Change in volume per atom, maximum atomic spin moment and maximum gap near the Fermi level of point defects in crystals that contain carbon

The change in volume per atom, maximum atomic spin moment and maximum gap near the Fermi level of 7 point defects in crystals that contain carbon were calculated with HSE06 in the unnamed plane-wave code, and the results are collected in the following table.

| crystal | crystal structure | defect | change in volume (%) | max. spin moment of an atom (μB) | max. gap near the Fermi level (eV) |
|---|---|---|---|---|---|
| SiC | P6_3mc | W-doped, cell of 32 atoms | 2.554 | 0.94 | 1.35 |
| Sc4C3 | I-43d | Pb-doped, cell of 28 atoms | 1.881 | 0.08 | 0.67 |
| AgCSN | Pnnm | Sb-doped, cell of 64 atoms | 1.562 | 0.13 | 1.96 |
| Al4CO4 | Cmc2_1 | 3.12% Pb | 1.244 | 0.30 | 1.68 |
| Al4C3 | R-3m | Fe-doped, cell of 49 atoms | 0.163 | 3.63 | 1.39 |
| ZnCN2 | I-42d | Ga-doped, cell of 48 atoms | -0.292 | 0.21 | 2.68 |
| LaCO | C2/m | Gd-doped, cell of 24 atoms | -1.759 | 6.94 | 4.44 |

The change in volume per atom ranges from -1.759 % for Gd-doped LaCO up to 2.554 % for W-doped SiC. The change in volume per atom and the maximum gap near the Fermi level tend to move in opposite directions: where the change in volume per atom is larger, the maximum gap near the Fermi level is usually smaller. A case that runs against it is Sb-doped AgCSN, whose change in volume per atom of 1.562 % exceeds the 0.163 % of Fe-doped Al4C3, while its maximum gap near the Fermi level of 1.96 eV is larger than the value for Fe-doped Al4C3, 1.39 eV.